## Calculated maximum atomic spin moments for crystals that contain manganese

None of the numbers in this table were measured. They are the maximum atomic spin moments of 9 crystals that contain manganese, computed with PBE in VASP 6.6.1. The crystal structures used here had been relaxed beforehand with a different method, PBEsol. One column is different in kind: the mean atomic mass is simply worked out from the formula of each crystal.

```
crystal	max. spin moment of an atom (μB)	mean atomic mass (u)
MnCO3 (R-3c)	4.45	22.99
MgMn4O8 (R-3m)	2.42	28.62
MnCr2O4 (spinel)	4.20	31.85
MnAlGe (P4/nmm)	1.78	51.52
HfMn5As4 (Cm)	3.09	75.29
Mn2Sb (P4/nmm)	2.85	77.21
MnCuSb (I-4m2)	3.83	80.08
MnFe2Pd3 (Pmmm)	3.69	80.98
MnHg2Pb2 (Fmmm)	2.94	174.10
```

Knowing the maximum atomic spin moment of a crystal here tells us little about its mean atomic mass.